**Calculated density, volume per atom and formation energy for crystals of space group P4/mmm that contain sulfur**

This table lists the density, volume per atom and formation energy of 17 crystals of space group P4/mmm that contain sulfur, as calculated with LDA in SIESTA.

```
crystal    density (g/cm³)  volume per atom (Å³)  formation energy (eV/atom)
Pb4Te2SeS            8.237                 30.11                       -0.46
Pb2SeS               8.168                 26.70                       -0.62
MgZn3Bi2S            6.407                 24.83                        0.24
WMoS6                3.990                 24.56                       -0.22
Hg4Te2SeS           10.001                 24.26                       -0.12
Cd4Te2SeS            7.131                 23.75                       -0.33
Hg2TeS               9.964                 23.37                       -0.17
MgZn3Sb2S            5.126                 22.95                        0.13
Ge2SnS3              4.837                 20.61                       -0.52
CaMgS2               2.721                 19.60                       -2.01
CaCuS2               3.720                 18.72                       -1.19
MgCdS2               4.545                 18.35                       -1.15
BaAlS2F              4.482                 18.34                       -2.38
SrAlS2F              3.826                 17.16                       -2.38
AlSnS2F              4.593                 16.54                       -1.59
MgZnS2               3.905                 16.35                       -1.17
AlCdS2F              4.709                 15.69                       -1.45
```

Volume per atom ranges from 15.69 Å³ for AlCdS2F to 30.11 Å³ for Pb4Te2SeS. In most cases, the crystals whose volume per atom is larger also have a higher formation energy. Compared with MgZn3Sb2S, Pb2SeS has the larger volume per atom (26.70 Å³ against 22.95 Å³), yet its formation energy, at -0.62 eV/atom against 0.13 eV/atom, is lower. The comparison of Pb4Te2SeS with Hg4Te2SeS gives one more exception. Here Pb4Te2SeS shows the larger volume per atom, 30.11 Å³ against 24.26 Å³, whereas its formation energy of -0.46 eV/atom is lower than the value of -0.12 eV/atom for Hg4Te2SeS. Of the crystals in the table, 4 contain selenium. Their mean volume per atom is 26.20 Å³, while the remaining ones average 19.77 Å³.